Comparing electron affinity and mean nearest-neighbour distance in films that contain phosphorus

The table below collects the electron affinity and mean nearest-neighbour distance for 11 films that contain phosphorus, computed with PBE in GPAW 26.7.0.

| crystal | crystal structure | film | electron affinity (eV) | mean nearest-neighbour distance (Å) |
|---|---|---|---|---|
| In5AsP4(100) | Imm2 | 6.4 Å | 4.479 | 2.57 |
| Al4SbAsP2(010) | Cm | 6.1 Å | 5.050 | 2.41 |
| InP(11-20) | wurtzite | 4.2 Å | 3.561 | 2.51 |
| Al3As2P(11-20) | P3m1 | 7.9 Å | 4.250 | 2.41 |
| CaHfPN(11-20) | R3m | 7.0 Å | 2.913 | 2.25 |
| Li4CdP2(11-20) | R-3m | 10.9 Å | 3.372 | 2.45 |
| Li3P(11-20) | P6_3/mmc | 6.3 Å | 3.092 | 2.42 |
| In3As2P(11-20) | P3m1 | 8.6 Å | 4.080 | 2.60 |
| InBP2(11-20) | R3m | 5.5 Å | 4.123 | 2.09 |
| In2SbP(11-20) | P3m1 | 4.4 Å | 3.598 | 2.59 |
| Al3AsP2(010) | Imm2 | 17.6 Å | 4.469 | 2.39 |

Knowing the electron affinity of one of these crystals wouldn't let us guess its mean nearest-neighbour distance with any confidence. Nothing in the table has a mean nearest-neighbour distance above that of In3As2P(11-20), 2.60 Å, or below that of InBP2(11-20), 2.09 Å.